Below are 8 films with (110) faces. For each one, the table gives work function, surface energy, density of states near the Fermi level and mean nearest-neighbour distance. The values come from r2SCAN calculations in the unnamed code.

\begin{tabular}{lrrrrrr}
\hline
crystal & crystal structure & film & work function (eV) & surface energy (J/m²) & DOS within 0.2 eV of the Fermi level (states/eV per atom) & mean nearest-neighbour distance (Å) \\
\hline
V(110) & bcc & 12.6 Å & 4.9 & 2.7 & 1.58 & 2.507 \\
TiSi2(110) & Fddd & 8.2 Å & 4.0 & 2.3 & 0.54 & 2.496 \\
WP2(110) & C2/m & 8.7 Å & 5.0 & 1.4 & 0.45 & 2.370 \\
Hf2TiC3(110) & I4/mmm & 11.3 Å & 4.2 & 1.8 & 0.13 & 2.202 \\
FeNi(110) & P4/mmm & 3.5 Å & 4.6 & 2.5 & 1.03 & 2.421 \\
Li2GaAu(110) & F-43m & 10.9 Å & 3.9 & 0.9 & 0.34 & 2.604 \\
FeSi(110) & CsCl type & 9.7 Å & 5.0 & 1.9 & 0.36 & 2.330 \\
Mo(110) & bcc & 6.7 Å & 4.7 & 3.2 & 0.91 & 2.662 \\
\hline
\end{tabular}

Density of states near the Fermi level and surface energy tend to go together. Where the density of states near the Fermi level is higher, the surface energy is usually higher too. V(110) and Mo(110) are one exception. The density of states near the Fermi level of V(110) is higher (1.58 states/eV per atom against 0.91 states/eV per atom). But its surface energy is lower (2.7 J/m² against 3.2 J/m²). The highest surface energy in the table belongs to Mo(110). The lowest belongs to Li2GaAu(110).